Each row holds one of 11 single layers, with its density of states near the Fermi level and energy above the bulk as calculated by r2SCAN+D3(BJ) in the unnamed plane-wave code.

```
crystal     DOS within 0.2 eV of the Fermi level (states/eV per atom)  energy above the bulk (J/m²)
Ca2CuBr2O2                                                        0.1                         0.320
TaVS5                                                             0.2                         0.253
CuSnO2                                                            0.2                         0.316
ReW2MoS8                                                          0.3                         0.446
CuTe                                                              0.3                         0.421
NbSnS4                                                            0.4                         0.353
NbWSe2S2                                                          0.5                         0.509
TiClO                                                             0.5                         0.293
ReMoSeS3                                                          0.5                         0.480
YZrCl2                                                            0.8                         0.265
YBr                                                               1.4                         0.234
```

Ca2CuBr2O2 shows the lowest density of states near the Fermi level (0.1 states/eV per atom), while YBr shows the highest (1.4 states/eV per atom). We see no clear link between the energy above the bulk and the density of states near the Fermi level across this table. For the 3 crystals that contain copper, the density of states near the Fermi level averages 0.2 states/eV per atom, compared with 0.6 states/eV per atom for the rest.